**Maximum atomic spin moment, work function and surface energy of films that contain chromium from calculation**

The table below lists 6 films that contain chromium together with their maximum atomic spin moment, work function and surface energy, all of which were calculated with LDA in Quantum ESPRESSO.

\begin{tabular}{lrrrrr}
\hline
crystal & crystal structure & film & max. spin moment of an atom (μB) & work function (eV) & surface energy (J/m²) \\
\hline
Cr3Fe2(100) & C2/m & 11.4 Å & 1.4 & 4.64 & 3.6 \\
CrCoAs(100) & P4/nmm & 7.0 Å & 2.6 & 4.83 & 2.1 \\
CrCuSe2(11-20) & R3m & 7.3 Å & 2.8 & 4.88 & 0.7 \\
MnCrGe2(110) & Heusler & 4.1 Å & 2.4 & 4.90 & 1.2 \\
CrSb(10-10) & NiAs type & 13.5 Å & 2.8 & 4.97 & 1.3 \\
CrAgTeSe(11-20) & R3m & 5.6 Å & 2.9 & 5.09 & 0.6 \\
\hline
\end{tabular}

Of all the crystals in the table, Cr3Fe2(100) has the highest surface energy, at 3.6 J/m², whereas CrAgTeSe(11-20) has the lowest surface energy, at 0.6 J/m². On the whole, the surface energy and the maximum atomic spin moment move in opposite directions: where the surface energy is higher, the maximum atomic spin moment is mostly smaller, with some exceptions. A counterexample is provided by CrCoAs(100), whose surface energy of 2.1 J/m² is higher than the 1.2 J/m² of MnCrGe2(110), while its maximum atomic spin moment (2.6 μB) is nevertheless larger than the 2.4 μB of MnCrGe2(110).